Here are the net spin moment per atom and volume per atom I calculated for 9 crystals that contain iron, using PBE as implemented in VASP.

```
crystal       structure  net moment per atom (μB)  volume per atom (Å³)
Fe3Co4Ni2Si3      P-3m1                     1.110                  11.1
FeAu3              C2/m                     0.773                  16.7
FeAgGe4          I4/mcm                     0.000                  16.8
FeS               I-4m2                     0.000                  16.8
HfGa6Fe6           Immm                     0.827                  13.8
Fe2Co2SbAs        F-43m                     1.275                  14.9
Zr9Ga14Fe7        Fm-3m                     0.000                  16.9
Fe2Co3Ni           P3m1                     1.768                  11.2
Fe3Ni3P2             C2                     0.802                  11.1
```

The net spin moment per atom tends to move opposite to the volume per atom, in the sense that crystals whose volume per atom is larger mostly have a smaller net spin moment per atom. Not every pair fits, though. Fe2Co2SbAs has a volume per atom of 14.9 Å³ and Fe3Ni3P2 one of 11.1 Å³, so Fe2Co2SbAs is the one with the larger volume per atom, and still its net spin moment per atom of 1.275 μB is larger than the 0.802 μB of Fe3Ni3P2. The mean volume per atom is 11.1 Å³ for the 3 crystals that contain nickel and 16.0 Å³ for all the others.